**Crystals that contain nickel: formation energy and basal-plane product of resistivity and mean free path**

The table lists the formation energy and basal-plane product of resistivity and mean free path of 15 crystals that contain nickel, calculated with r2SCAN in the unnamed plane-wave code.

```
crystal            formation energy (eV/atom)  basal-plane product of resistivity and mean free path (×10⁻¹⁶ Ω m²)
NiPtGe (P4/nmm)                       −0.3707                                                                 26.3
Mg2Ni3B (R-3m)                        −0.1892                                                                 21.4
Sr2NiCuP2 (P-6m2)                     −0.9547                                                                 17.9
NiPdSi4 (P4/mmm)                      −0.2336                                                                 14.9
CaNi2P2 (I4/mmm)                      −0.9275                                                                 13.8
Al3NiCu (P3m1)                        −0.4601                                                                 13.6
AlNi (R-3m)                           −0.4045                                                                 11.1
In4NiAg (P4/mmm)                      −0.1230                                                                 10.4
Al2NiCu (P4/mmm)                      −0.4728                                                                 10.2
CoNiSn2 (P4/mmm)                       0.2359                                                                 10.1
Al3NiPtRu (P4mm)                      −0.8514                                                                 10.1
Al3NiCuPt (P4mm)                      −0.6377                                                                  9.5
NiCu2Ag (P4mm)                         0.1444                                                                  8.5
Al3NiRu2 (P4/mmm)                     −0.7338                                                                  8.3
NiPdSn2 (P-3m1)                       −0.3476                                                                  7.6
```

Of the crystals listed, CoNiSn2 has the highest formation energy, 0.2359 eV/atom, and Sr2NiCuP2 has the lowest, −0.9547 eV/atom. Sorted by formation energy, the crystals show no systematic order in basal-plane product of resistivity and mean free path.